# Point defects in crystals that contain selenium and their calculated defect formation energy and maximum atomic spin moment

Below are the defect formation energy and maximum atomic spin moment of 7 point defects in crystals that contain selenium. All values were calculated at the PBE+D3(BJ) level with VASP.

```
crystal,crystal structure,defect,defect formation energy (eV),max. spin moment of an atom (μB)
TaSnSe4,P-3m1,"Cu interstitial, cell of 25 atoms",0.5,0.0
W2Mo2Se7S,P3m1,"Se-on-Mo antisite (site 2 of 2), cell of 36 atoms",5.0,0.0
Al2SeS,P-6m2,"Al vacancy (next to 1 Al and 3 S), +1.5% biaxial strain in the (0001) plane, cell of 31 atoms",2.7,0.1
VWSe2S2,P-6m2,"Se vacancy, cell of 23 atoms",2.9,0.7
VMoSeS3,P3m1,"Se vacancy, cell of 23 atoms",2.8,0.7
VTeSe,P-6m2,"Te-on-Se antisite, cell of 24 atoms",0.6,0.9
Nb3VSe8,P3m1,"V-on-Nb antisite (site 3 of 3), cell of 36 atoms",0.6,1.1
```

The maximum atomic spin moment does not follow the defect formation energy in any recognisable pattern here. The Cu interstitial in TaSnSe4 shows the lowest defect formation energy (0.5 eV), and the Se-on-Mo antisite in W2Mo2Se7S the highest (5.0 eV). The 4 crystals that contain sulfur have a mean defect formation energy of 3.4 eV, against 0.6 eV for the others.

All defects considered are neutral. Their energies are given for atoms exchanged with the pure elements.